For 9 germanium-doped crystals, the substitution energy and change in volume per atom were calculated with UPET 0.3.1 at the PET-OMAD-S+D3(BJ) level and are given in the table.

| crystal | crystal structure | defect | substitution energy (eV) | change in volume (%) |
|---|---|---|---|---|
| In5As4P | R3m | Ge-doped, cell of 30 atoms | 0.6 | −1.05 |
| GaAgTe2 | I-42d | Ge-doped, cell of 32 atoms | 1.2 | 0.57 |
| SiO2 | C2/c | Ge-doped, cell of 36 atoms | 3.7 | 0.30 |
| AlGa5As4P2 | Pmm2 | Ge-doped, cell of 24 atoms | 0.9 | 0.19 |
| ZnGaNO | Pca2_1 | Ge-doped, cell of 32 atoms | 0.9 | 0.15 |
| GaS | R-3m | Ge-doped, +2.4% biaxial strain in the (0001) plane, cell of 28 atoms | 1.2 | 0.47 |
| Al4InAs2P3 | Imm2 | Ge-doped, cell of 30 atoms | 1.1 | −0.13 |
| BiSbTe2Se | R3m | Ge-doped, cell of 35 atoms | 0.0 | −1.00 |
| GaAgBrN | R3m | Ge-doped, cell of 28 atoms | 0.9 | −0.07 |

Ge-doped SiO2 has the highest substitution energy (3.7 eV) and Ge-doped BiSbTe2Se the lowest (0.0 eV). For most crystals in the table, a larger change in volume per atom corresponds to a higher substitution energy. One exception is Ge-doped AlGa5As4P2. Its change in volume per atom is larger than that of Ge-doped Al4InAs2P3 (0.19 % against −0.13 %), but its substitution energy, 0.9 eV, is lower than that of Ge-doped Al4InAs2P3, 1.1 eV.